### Mean nearest-neighbour distance and density of crystals with the spinel structure

The table below lists the mean nearest-neighbour distance and density of 11 crystals with the spinel structure, calculated with PET-OMat-S in UPET. Unlike the other columns, the mean atomic mass is simply worked out from the formula.

```
crystal   mean atomic mass (u)  mean nearest-neighbour distance (Å)  density (g/cm³)
ZnAl2Se4                 62.18                                 2.51              4.7
Cr2FeS4                  41.15                                 2.33              3.9
CoNi2S4                  43.51                                 2.18              4.9
In2CuO4                  51.03                                 2.10              6.4
Ti2MnO4                  30.67                                 2.06              4.4
Ag2WO4                   66.23                                 2.03              7.1
LiTi2O4                  23.81                                 2.01              3.7
MgTi2O4                  26.29                                 2.00              3.9
Ga2CuO4                  38.14                                 2.00              5.9
Al2CuO4                  25.93                                 1.93              4.4
AlNi2O4                  29.77                                 1.87              5.0
```

The mean nearest-neighbour distance ranges from 1.87 Å for AlNi2O4 to 2.51 Å for ZnAl2Se4. As a rule, the mean atomic mass tends to be higher where the mean nearest-neighbour distance is larger.

Compare Cr2FeS4 and Ag2WO4: Cr2FeS4 has a larger mean nearest-neighbour distance, 2.33 Å against 2.03 Å, and still its mean atomic mass of 41.15 u is lower than the 66.23 u of Ag2WO4. Comparing LiTi2O4 with AlNi2O4 gives another case of this kind. The mean nearest-neighbour distance is larger for LiTi2O4, 2.01 Å against 1.87 Å for AlNi2O4, but the mean atomic mass of LiTi2O4, at 23.81 u, is lower than the 29.77 u found for AlNi2O4. The series Al2CuO4 1.93 Å, Ga2CuO4 2.00 Å, In2CuO4 2.10 Å replaces one element by the next heavier member of its group, and the mean nearest-neighbour distance grows each time. Ag2WO4 and LiTi2O4 have nearly the same mean nearest-neighbour distance (2.03 Å and 2.01 Å), but clearly different mean atomic mass: 66.23 u against 23.81 u.